# Calculated mean nearest-neighbour distance and density for crystals of space group Pm-3

This entry covers 14 crystals of space group Pm-3. Their mean nearest-neighbour distance and density come from PBE calculations run in SIESTA.

| crystal | mean nearest-neighbour distance (Å) | density (g/cm³) |
|---|---|---|
| Cr6AlSi | 2.32 | 6.44 |
| Mn6AlSi | 2.28 | 7.03 |
| V6CdGe | 2.41 | 7.09 |
| Nb6GaGe | 2.66 | 8.33 |
| V6HgGe | 2.41 | 8.37 |
| AlMo6Si | 2.53 | 8.66 |
| AlGaMo6 | 2.56 | 9.07 |
| AlMo6Ge | 2.56 | 9.11 |
| AlMo6Sn | 2.55 | 9.25 |
| Nb6BiSb | 2.73 | 9.59 |
| Ta6AlSi | 2.65 | 13.74 |
| Ta6SnSb | 2.74 | 14.60 |
| AlW6Si | 2.56 | 15.55 |
| Ta6AuSb | 2.71 | 15.88 |

Looking at the mean nearest-neighbour distance, Mn6AlSi is at the low end of the table with 2.28 Å and Ta6SnSb at the high end with 2.74 Å. The density mostly rises along with the mean nearest-neighbour distance. Nb6GaGe does not fit this tendency. Its mean nearest-neighbour distance is larger than that of AlMo6Sn (2.66 Å against 2.55 Å), yet its density is lower (8.33 g/cm³ against 9.25 g/cm³). Nb6BiSb and AlW6Si are a further exception. Nb6BiSb has the larger mean nearest-neighbour distance (2.73 Å against 2.56 Å), yet its density is lower (9.59 g/cm³ against 15.55 g/cm³). The series AlMo6Si 2.53 Å, AlMo6Ge 2.56 Å, AlMo6Sn 2.55 Å shows no steady trend in the mean nearest-neighbour distance down the group. Although the mean nearest-neighbour distance is almost the same for AlMo6Sn and AlW6Si, at 2.55 Å and 2.56 Å, the density differs clearly: 9.25 g/cm³ against 15.55 g/cm³.